Calculations with PBEsol in Quantum ESPRESSO gave the band gap, volume per atom and density listed here for 13 crystals of space group Pmmn that contain oxygen.

| crystal | band gap (eV) | volume per atom (Å³) | density (g/cm³) |
|---|---|---|---|
| MgHgO2 | 0.00 | 12.316 | 8.7 |
| CaZnO2 | 2.45 | 11.508 | 5.0 |
| BaSrO4 | 2.28 | 14.957 | 5.3 |
| CaFe2S2O | 0.00 | 16.495 | 3.9 |
| BaFe2S2O | 0.00 | 19.674 | 4.6 |
| Li5AlO4 | 4.95 | 9.262 | 2.3 |
| HfSnO4 | 1.91 | 11.198 | 8.9 |
| HfGeO4 | 1.15 | 10.446 | 8.3 |
| Nb2O5 | 2.15 | 13.906 | 4.5 |
| MgZnO2 | 2.37 | 9.542 | 5.3 |
| SrFe2S2O | 0.00 | 18.100 | 4.3 |
| MgCdO2 | 1.04 | 11.286 | 6.2 |
| HfTiO4 | 2.27 | 10.301 | 7.8 |

A larger volume per atom is, as a rule, accompanied by a smaller band gap. Compare BaSrO4 and HfGeO4: the volume per atom is 14.957 Å³ for BaSrO4 and 10.446 Å³ for HfGeO4, while the band gap is 2.28 eV and 1.15 eV. So the crystal with the larger volume per atom here has the larger band gap.

CaZnO2 compared with HfTiO4 gives a second exception. Its volume per atom is larger (11.508 Å³ against 10.301 Å³), and its band gap is nevertheless larger (2.45 eV against 2.27 eV). Averaged over the 3 crystals that contain sulfur, the band gap is 0.00 eV. For the rest it is 2.06 eV.